Computed mean nearest-neighbour distance, density and minimum direct gap of crystals that contain germanium

We calculated the mean nearest-neighbour distance, density and minimum direct gap of 13 crystals that contain germanium with vdW-DF-cx in SIESTA 5.4.2, and the table collects the results. The mean atomic mass needs no calculation beyond the formula itself.

| crystal | structure | mean nearest-neighbour distance (Å) | density (g/cm³) | minimum direct gap (eV) | mean atomic mass (u) |
|---|---|---|---|---|---|
| GeBi2Sb2I2 | R-3m | 3.11 | 7.0 | 0.20 | 141.13 |
| GeSnO4 | Cmmm | 1.95 | 6.3 | 0.25 | 42.56 |
| Ge2SnTe3 | Immm | 3.01 | 6.2 | 0.16 | 107.80 |
| GeO2 | rutile | 1.91 | 5.9 | 0.82 | 34.88 |
| Sc2HfGeO7 | Cm | 1.89 | 5.1 | 4.49 | 41.18 |
| TiGeO4 | Cmmm | 1.93 | 5.0 | 1.10 | 30.75 |
| Ca2GeO4 | I4/mmm | 2.00 | 4.3 | 3.24 | 30.97 |
| MgGeN2 | Pna2_1 | 1.94 | 4.3 | 2.55 | 31.24 |
| SiGe2 | I-4m2 | 2.44 | 4.3 | 0.55 | 57.78 |
| SiGe | P3m1 | 2.41 | 3.8 | 0.66 | 50.36 |
| MgGeO2 | P4mm | 2.03 | 3.6 | 2.02 | 32.23 |
| GeO2 | P6_222 | 1.76 | 3.5 | 2.76 | 34.88 |
| Si3Ge | P-4m2 | 2.39 | 3.1 | 0.66 | 39.22 |

Comparing any two crystals, the one with the larger minimum direct gap usually has the smaller mean nearest-neighbour distance. The tendency does not hold for Ca2GeO4 and GeO2 (rutile). Although Ca2GeO4 has the larger minimum direct gap, 3.24 eV compared with 0.82 eV, its mean nearest-neighbour distance of 2.00 Å is larger than the 1.91 Å of GeO2 (rutile). SiGe and GeSnO4 also do not follow the rule. Judged by minimum direct gap, SiGe ranks above GeSnO4 (0.66 eV against 0.25 eV), whereas its mean nearest-neighbour distance is larger than that of GeSnO4, at 2.41 Å compared with 1.95 Å.